# Point defects in crystals that contain arsenic: calculated outward shift of the neighbours, defect formation energy and maximum shift of a host atom

The table below lists the outward shift of the neighbours, defect formation energy and maximum shift of a host atom of 11 point defects in crystals that contain arsenic, which I calculated with PET-MAD-S 1.6 in UPET 0.3.1.

| crystal | crystal structure | defect | mean outward shift of neighbours (Å) | defect formation energy (eV) | max. shift of a host atom (Å) |
|---|---|---|---|---|---|
| Al5Ga2As7 | C2 | Ga-on-Al antisite (site 3 of 3), cell of 28 atoms | 0.004 | 0.3 | 0.007 |
| In3AsN2 | P6_3mc | As-on-In antisite (next to 4 N), cell of 36 atoms | -0.041 | 2.5 | 0.269 |
| GaAs | Pa-3 | Ga-on-As antisite, cell of 32 atoms | -0.023 | 0.8 | 0.240 |
| Al4SbAsP2 | R3m | P-on-Al antisite (next to 1 As and 3 Sb), cell of 32 atoms | 0.003 | 1.7 | 0.081 |
| SrAgAs | P6_3/mmc | As-on-Ag antisite, cell of 24 atoms | 0.079 | 0.8 | 0.079 |
| Al4AsP3 | Cm | As-on-Al antisite (site 1 of 4), cell of 48 atoms | 0.092 | 2.7 | 0.099 |
| Li2Mg3As2Se | P4/mmm | As vacancy, cell of 31 atoms | 0.219 | 1.8 | 0.537 |
| GaB2As3 | Imm2 | As-on-Ga antisite, cell of 30 atoms | 0.068 | 2.1 | 0.073 |
| CuAsS | Pnma | S vacancy, cell of 23 atoms | 0.306 | 2.1 | 0.589 |
| GaIn2As2P | P3m1 | P vacancy, cell of 23 atoms | -0.066 | 2.9 | 0.741 |
| Nb2AsP | Cm | As-on-P antisite (site 1 of 3), cell of 36 atoms | 0.049 | 0.6 | 0.053 |

Knowing the defect formation energy of a crystal in this set tells me little about its outward shift of the neighbours. I split the table into the 4 crystals that contain gallium and the remainder. The mean outward shift of the neighbours is -0.004 Å in the first group and 0.101 Å in the second. No crystal in the table exceeds the S vacancy in CuAsS in outward shift of the neighbours (0.306 Å), and none falls below the P vacancy in GaIn2As2P (-0.066 Å). The defect energies apply to neutral defects and to atoms exchanged with the pure elements.